Consider 9 single layers. For each of them, mean nearest-neighbour distance and in-plane Young's modulus were calculated with PBE, using GPAW 26.7.0, and the results are collected in the table.

| crystal | mean nearest-neighbour distance (Å) | in-plane Young's modulus (N/m) |
|---|---|---|
| GeS2 | 2.264 | 18.23 |
| FeBr2 | 2.627 | 32.31 |
| GaTlSeS | 2.560 | 49.18 |
| BiSbTeSe2 | 2.922 | 55.22 |
| GeBi2Te2Se2 | 2.924 | 71.77 |
| MoTe2 | 2.730 | 78.54 |
| GeSb2S4 | 2.660 | 82.88 |
| NbSeS | 2.522 | 85.18 |
| Al3BN4 | 1.627 | 134.72 |

The in-plane Young's modulus ranges from 18.23 N/m for GeS2 up to 134.72 N/m for Al3BN4. Within this table, in-plane Young's modulus and mean nearest-neighbour distance show no clear relation.